This table lists the Poisson's ratio, minimum optical phonon frequency and estimated Vickers hardness of 15 crystals of space group Cm that contain arsenic. All values were calculated with MACE-MPA-0 in MACE 0.3.16.

| crystal | Poisson's ratio | min. optical phonon at Γ (cm⁻¹) | estimated Vickers hardness (GPa) |
|---|---|---|---|
| Al4In2Sb3As3 | 0.3044 | 38.3 | 4 |
| Al3In2As4P | 0.3165 | 54.3 | 4 |
| AlGa3InAs4N | 0.3035 | 52.1 | 5 |
| Al2GaSb2As | 0.2861 | 63.1 | 4 |
| AlIn2As2P | 0.3182 | 65.7 | 4 |
| GaIn5As5N | 0.3222 | 45.2 | 3 |
| Al4AsP3 | 0.3041 | 97.0 | 6 |
| Al3In2SbAs4 | 0.3130 | 40.7 | 4 |
| Ga7InAs3P5 | 0.2761 | 55.7 | 6 |
| AlGaIn4As6 | 0.3166 | 44.6 | 4 |
| Al2Ga3AsP4 | 0.2861 | 80.5 | 6 |
| AlIn5As6 | 0.3226 | 44.2 | 3 |
| Al4GaAs5 | 0.3114 | 79.2 | 5 |
| AlGa2BAs4 | 0.2911 | 71.4 | 5 |
| AlGa3Sb3As | 0.2786 | 48.1 | 4 |

Compare the estimated Vickers hardness with the minimum optical phonon frequency. On the whole, a higher estimated Vickers hardness comes with a higher minimum optical phonon frequency. Al4In2Sb3As3 and GaIn5As5N break the pattern. Al4In2Sb3As3 has the higher estimated Vickers hardness, at 4 GPa against 3 GPa. Its minimum optical phonon frequency, 38.3 cm⁻¹, is lower than the 45.2 cm⁻¹ of GaIn5As5N. Compare AlGa3InAs4N with AlIn2As2P as well. For AlGa3InAs4N, the estimated Vickers hardness is higher: 5 GPa against 4 GPa. The minimum optical phonon frequency of AlGa3InAs4N is lower all the same, with 52.1 cm⁻¹ against 65.7 cm⁻¹. Among the crystals that contain indium, 9 in all, the mean minimum optical phonon frequency is 49.0 cm⁻¹. Among the others it is 73.2 cm⁻¹. Of all crystals here, Al4AsP3 has the highest minimum optical phonon frequency: 97.0 cm⁻¹. Al4In2Sb3As3 has the lowest minimum optical phonon frequency: 38.3 cm⁻¹.